The table below gathers 10 single layers and gives their minimum direct gap and ionisation energy, all calculated with PBE+D3(BJ) in VASP 6.6.1.

```
crystal    minimum direct gap (eV)  ionisation energy (eV)
ZrCl2                        1.639                     4.0
Sb2Te2O                      0.901                     4.5
Ga3Te2Se                     1.439                     5.1
TeI                          0.824                     5.4
W4MoS10                      1.853                     5.7
CuCl                         2.572                     5.8
Li4I2O                       4.641                     6.0
ZnCdP2S6                     2.568                     6.1
Ti2Sn3S10                    0.889                     6.4
Re3S4Cl                      1.484                     6.8
```

ZrCl2 has the lowest ionisation energy in the table (4.0 eV), and Re3S4Cl the highest (6.8 eV). In this set of crystals, the minimum direct gap does not appear to depend in any clear way on the ionisation energy. With an ionisation energy of 6.0 eV for Li4I2O and 6.1 eV for ZnCdP2S6, the two crystals are nearly matched, but their minimum direct gap is not, at 4.641 eV and 2.568 eV. Averaged over the 4 crystals that contain sulfur, the ionisation energy comes to 6.2 eV. The remaining crystals average 5.1 eV.